**Results for crystals that contain oxygen: band gap and effective electron mass**

For 16 crystals that contain oxygen we calculated the band gap and effective electron mass with WC in SIESTA, and the results are in the table below. The structures used here come from an earlier relaxation with PBEsol. The mean atomic mass is not a calculated result. It follows directly from the formula.

| crystal | structure | mean atomic mass (u) | band gap (eV) | electron mass (mₑ) |
|---|---|---|---|---|
| BaSrHf2O6 | Fm-3m | 68 | 3.6 | 0.448 |
| LaYIn2O6 | P3m1 | 55 | 1.4 | 0.314 |
| LiBiO3 | R-3c | 53 | 0.6 | 0.463 |
| TaNbIn2O8 | P2 | 53 | 3.3 | 1.144 |
| Sr2ScTaO6 | P4/mmm | 50 | 1.3 | 0.423 |
| LaIn2PO6 | P-3m1 | 50 | 0.8 | 1.343 |
| NbVIn2O8 | P2 | 42 | 2.1 | 2.132 |
| Na2TaNbO6 | R3 | 42 | 2.5 | 0.599 |
| MgZn2CdO4 | P3m1 | 41 | 0.5 | 0.147 |
| LaScAl2O6 | I-42m | 33 | 3.1 | 1.301 |
| SnCO4 | P2 | 32 | 1.7 | 0.409 |
| Al2Ga2GeO8 | C2/m | 30 | 2.9 | 0.332 |
| Al3InO6 | Cm | 29 | 3.1 | 0.340 |
| MgScGaO4 | R3m | 29 | 3.2 | 0.413 |
| Ti2N2O | Cmc2_1 | 28 | 2.1 | 0.907 |
| GeCO4 | P2 | 25 | 3.7 | 0.649 |

We see no clear connection between the effective electron mass and the band gap here. If we split the table, the 3 crystals that contain niobium average 1.292 mₑ in effective electron mass, and the remaining ones 0.576 mₑ. The effective electron mass ranges from 0.147 mₑ for MgZn2CdO4 up to 2.132 mₑ for NbVIn2O8. SnCO4 and MgScGaO4 have nearly the same effective electron mass (0.409 mₑ and 0.413 mₑ), but clearly different band gaps (1.7 eV and 3.2 eV). As is usual for WC, the band gaps here are likely smaller than measured values.